Crystals of space group R3m that contain phosphorus and their calculated density and volume per atom

The entries in the table are the density and volume per atom of 12 crystals of space group R3m that contain phosphorus, computed with PET-MAD-S 1.6 in UPET. Unlike the other columns, the mean atomic mass needs no calculation. It is fixed by the formula alone.

```
crystal     mean atomic mass (u)  density (g/cm³)  volume per atom (Å³)
Ga5As3P2                    63.5             4.85                21.747
Al4Sb2PN                    49.6             3.77                21.807
ZnSiBiP                     83.4             5.66                24.460
Al5AsP4                     33.4             2.64                20.985
Al2In2As3P                  67.4             4.49                24.927
GaIn3Sb3P                  101.3             5.44                30.911
Al3InAs2P2                  50.9             3.68                22.980
Al2InBP4                    37.9             3.22                19.546
Al2Ga3P5                    41.8             3.41                20.346
Al3Ga2AsP4                  41.9             3.33                20.887
Ga5AsP2N2                   51.3             5.02                16.997
Rb3KZnP2                    60.4             2.69                37.230
```

The volume per atom ranges from 16.997 Å³ for Ga5AsP2N2 to 37.230 Å³ for Rb3KZnP2. If the crystals are compared in pairs, the one with the higher mean atomic mass mostly has the larger volume per atom too. Ga5AsP2N2 and Al5AsP4 show that the rule can fail. The mean atomic mass is higher for Ga5AsP2N2 (51.3 u) than for Al5AsP4 (33.4 u), whereas the volume per atom is smaller for Ga5AsP2N2 (16.997 Å³) than for Al5AsP4 (20.985 Å³). Calculations of this kind cannot tell us whether all of these crystals can actually be made, and some of them exist only on paper.